Below you'll find 7 crystals of space group R3 with their mean nearest-neighbour distance, net spin moment per atom and formation energy. These are calculated values. The method was PBE, run in Quantum ESPRESSO 7.5.

| crystal | mean nearest-neighbour distance (Å) | net moment per atom (μB) | formation energy (eV/atom) |
|---|---|---|---|
| Sc2CrFeO6 | 1.9854 | 0.200 | -2.5593 |
| VCrO3 | 1.9629 | 0.462 | -2.0840 |
| BaCo2SbAsO8 | 1.9487 | 0.463 | -1.3264 |
| Sc2FeCoO6 | 1.9614 | 0.100 | -2.2433 |
| ScFeBi2O6 | 2.0687 | 0.500 | -1.7666 |
| Mn3CrGe4 | 2.4228 | 0.877 | -0.0843 |
| CoCuGe2O6 | 1.9211 | 0.400 | -1.1474 |

Crystals with a larger net spin moment per atom mostly have a higher formation energy as well. It is a tendency, not a strict rule. Compare ScFeBi2O6 with CoCuGe2O6. ScFeBi2O6 has the larger net spin moment per atom of the two, 0.500 μB against 0.400 μB. Its formation energy is still lower, -1.7666 eV/atom against -1.1474 eV/atom. For formation energy, Mn3CrGe4 is at the top with -0.0843 eV/atom. Sc2CrFeO6 is at the bottom with -2.5593 eV/atom. The mean formation energy is -2.1897 eV/atom for the 3 crystals that contain scandium. It is -1.1605 eV/atom for all others.

Calculations like these do not show whether all of these crystals can be made. Some of them exist only on paper.